In the table, calculated values of the band gaps are given for 10 crystals with the spinel structure that contain sulfur. The calculations were performed with FLEUR MaX-R8.1 at the PBE level. The calculations were based on structures relaxed in advance with PBEsol. The mean atomic mass is not a result of the calculations but follows directly from the chemical formula.

| crystal | mean atomic mass (u) | band gap (eV) |
|---|---|---|
| ZnIn2S4 | 60.47 | 1.38 |
| MgSc2S4 | 34.64 | 1.55 |
| FeNi2S4 | 43.07 | 0.00 |
| MgIn2S4 | 54.60 | 1.86 |
| ZnAl2S4 | 35.37 | 2.48 |
| In2CdS4 | 67.18 | 1.30 |
| MgAl2S4 | 29.50 | 2.55 |
| LiTi2S4 | 32.99 | 0.00 |
| Al2CdS4 | 42.09 | 2.61 |
| ZnCo2S4 | 44.50 | 0.63 |

Within this table, the mean atomic mass shows no recognisable trend with the band gap.